Calculated elastic constant C33 and mean nearest-neighbour distance of crystals of space group P6_3/mmc

This table lists the elastic constant C33 and mean nearest-neighbour distance of 7 crystals of space group P6_3/mmc. All values were calculated with PBE in VASP 6.6.1.

| crystal | C33 (GPa) | mean nearest-neighbour distance (Å) |
|---|---|---|
| GaCuO2 | 445.5 | 1.910 |
| ScInO3 | 235.7 | 2.106 |
| ScInSe3 | 106.0 | 2.687 |
| Li3As | 91.2 | 2.548 |
| Li3Bi | 65.1 | 2.764 |
| Na3As | 54.3 | 2.963 |
| K3As | 29.6 | 3.400 |

- The highest elastic constant C33 here is that of GaCuO2, 445.5 GPa, and the lowest is that of K3As, 29.6 GPa.
- The elastic constant C33 and the mean nearest-neighbour distance mostly move in opposite directions: a higher elastic constant C33 usually comes with a smaller mean nearest-neighbour distance.
- ScInSe3 and Li3As are an example where the tendency fails: the elastic constant C33 of ScInSe3 is higher (106.0 GPa against 91.2 GPa), and still its mean nearest-neighbour distance, 2.687 Å, is larger than the 2.548 Å found for Li3As.
- On average, the elastic constant C33 is 58.4 GPa for the 3 crystals that contain arsenic, and 213.1 GPa for the rest.